Results for crystals that contain rhenium: density and volume per atom

The calculations used HSE06 as implemented in the unnamed plane-wave code. They were carried out for 10 crystals that contain rhenium. The table gives the resulting density and volume per atom. The column of mean atomic mass was not calculated. It is derived from each formula.

| crystal | mean atomic mass (u) | density (g/cm³) | volume per atom (Å³) |
|---|---|---|---|
| Re3Sn (Pm-3n) | 169 | 17.73 | 15.859 |
| Mn3Cd2Re3Ge4 (Cmmm) | 103 | 9.54 | 17.963 |
| Mn2CdReGe2 (Cccm) | 92 | 8.27 | 18.532 |
| CdRe3Ge2 (P6/mmm) | 136 | 12.72 | 17.756 |
| Re3Si (Pm-3n) | 147 | 17.38 | 14.013 |
| Re2SiGe (P2_1) | 118 | 14.03 | 14.002 |
| Pt3Re (I4/mmm) | 193 | 21.70 | 14.756 |
| VRe (CsCl type) | 119 | 14.44 | 13.636 |
| MnCd2Re5Ge4 (Cmmm) | 125 | 11.60 | 17.902 |
| ReO3 (ReO3 type) | 59 | 7.51 | 12.946 |

In most pairs of crystals, the one with the higher mean atomic mass also has the higher density. CdRe3Ge2 and VRe go against this tendency. CdRe3Ge2 has the higher mean atomic mass, 136 u against 119 u. Yet its density is lower, 12.72 g/cm³ against 14.44 g/cm³.

Comparison: CdRe3Ge2 against VRe. The mean atomic mass is larger for CdRe3Ge2. Its volume per atom is also larger, 17.756 Å³ against 13.636 Å³. Density equals mean atomic mass divided by volume per atom. The volume difference is the reason CdRe3Ge2 is less dense. A further exception involves MnCd2Re5Ge4 and Re2SiGe. The mean atomic mass is 125 u for MnCd2Re5Ge4 and 118 u for Re2SiGe. So MnCd2Re5Ge4 has the higher mean atomic mass. Its density of 11.60 g/cm³ is nevertheless lower than the 14.03 g/cm³ of Re2SiGe. The heavier atoms of MnCd2Re5Ge4 would raise its density. Their larger volume lowers it more. The volumes per atom are 17.902 Å³ for MnCd2Re5Ge4 and 14.002 Å³ for Re2SiGe. This accounts for MnCd2Re5Ge4 being the less dense crystal. No crystal in the table exceeds the density of Pt3Re, which is 21.70 g/cm³. None falls below that of ReO3, which is 7.51 g/cm³. Taken together, the 3 crystals that contain manganese average 9.80 g/cm³ in density. The remaining crystals average 15.07 g/cm³.